### Table of band gaps for crystals that contain gallium

Using GPAW 26.7.0 at the PBE0@PBE level, the band gaps were obtained for 21 crystals that contain gallium. They are listed below. The geometries used here come from relaxations with PBEsol. Unlike the other columns, the mean atomic mass comes directly from the formula.

| crystal | structure | band gap (eV) | mean atomic mass (u) |
|---|---|---|---|
| AlGaO3 | R3c | 6.442 | 28.94 |
| AlGaO3 | C2/m | 5.895 | 28.94 |
| Ga2O3 | R-3 | 5.152 | 37.49 |
| BaZrGa2O6 | R32 | 5.150 | 46.40 |
| Ga2O3 | R-3c | 5.126 | 37.49 |
| GaAlN2 | Pmn2_1 | 4.951 | 31.18 |
| LiGaS2 | Pna2_1 | 4.826 | 35.20 |
| MgGa2In2CdO8 | Pm | 3.541 | 45.27 |
| YGa5N6 | Cm | 3.483 | 43.46 |
| Al2GaInS6 | R3 | 3.340 | 43.09 |
| GaAlP2 | Cm | 2.903 | 39.66 |
| AlGaInP3 | Cm | 2.851 | 50.74 |
| GaTlBi2O6 | P-6m2 | 2.759 | 78.81 |
| Al3Ga2InAs2P4 | Cm | 2.714 | 50.75 |
| Al2GaAs2P | Cm | 2.712 | 50.75 |
| Al2GaAs3 | Imm2 | 2.676 | 58.08 |
| Al2GaIn3P6 | P3m1 | 2.318 | 54.50 |
| AlGaB2P4 | P-42m | 2.057 | 30.28 |
| AlGa2InAs4 | I-42m | 1.816 | 72.62 |
| Al2GaSb2As | Cm | 1.542 | 73.69 |
| GaTlTeSe | Fmmm | 1.309 | 120.17 |

The largest band gap belongs to AlGaO3 (R3c) (6.442 eV) and the smallest to GaTlTeSe (1.309 eV). Where the mean atomic mass is higher, the band gap is mostly smaller.

Compare BaZrGa2O6 with AlGaB2P4: the mean atomic mass is 46.40 u and 30.28 u respectively, so BaZrGa2O6 has the higher mean atomic mass, yet its band gap is larger (5.150 eV against 2.057 eV). The mean band gap is 4.866 eV over the 7 crystals that contain oxygen and 2.821 eV over the remainder.